Using r2SCAN in the unnamed plane-wave code, we calculated the band gaps of 10 crystals of space group R3m that contain tellurium, and the results are collected in the table below. The crystal structures had already been relaxed with PBEsol before these calculations were made. The figure for mean atomic mass is no product of the calculations: the formula fixes it.

| crystal | band gap (eV) | mean atomic mass (u) |
|---|---|---|
| ZnHg4Te4Se | 0.0 | 146 |
| Hg5Te2Se2S | 0.0 | 145 |
| Pb5TeSeS3 | 0.6 | 134 |
| Zn2Hg3Te4Se | 0.0 | 132 |
| ZnHgTeSe | 0.2 | 118 |
| ZnCdTeSe | 1.3 | 96 |
| GeSn4Te2S3 | 0.1 | 90 |
| Mg2Zn3Te5 | 2.0 | 88 |
| Cd5TeSeS3 | 0.3 | 86 |
| Zn5Te3S2 | 0.8 | 77 |

If the table is split in two, the 4 crystals that contain mercury average 0.1 eV in band gap, while the remaining ones average 0.8 eV. A higher mean atomic mass tends to go with a smaller band gap in this table. The comparison of Pb5TeSeS3 with GeSn4Te2S3 goes against the trend. With 134 u to 90 u, Pb5TeSeS3 has the higher mean atomic mass, but with 0.6 eV to 0.1 eV, its band gap is the larger of the two.